# Calculated minimum direct gap and ionisation energy of films that contain potassium

We calculated the minimum direct gap and ionisation energy of 7 films that contain potassium with LDA in CP2K 2026.2, and the table summarizes the results.

```
crystal,crystal structure,film,minimum direct gap (eV),ionisation energy (eV)
KCl(001),rock salt,12.4 Å,5.019,6.423
K3S2Cl3O7(010),–,"8 Å, S at the surface",3.367,6.091
KSClO3(001),–,"7 Å, S at the surface",2.194,5.889
KI(001),–,"8 Å, K at the surface",3.584,5.842
K3Se2Cl3O7(010),–,"8 Å, Se at the surface",2.350,5.804
KLaTi2O6(100),I-42m,5.5 Å,3.153,5.414
CsKO(110),half-Heusler,7.0 Å,1.050,2.509
```

The ionisation energy ranges from 2.509 eV for CsKO(110) to 6.423 eV for KCl(001). The ionisation energy and the minimum direct gap tend to go together in this table: a higher ionisation energy usually comes with a larger minimum direct gap.

The trend does not hold for KSClO3(001) and KLaTi2O6(100). The ionisation energy is 5.889 eV for KSClO3(001) and 5.414 eV for KLaTi2O6(100), while the minimum direct gap is 2.194 eV and 3.153 eV respectively, so the minimum direct gap of KSClO3(001) is smaller. If we separate out the 4 crystals that contain chlorine, their mean ionisation energy comes to 6.052 eV, against 4.588 eV for the rest.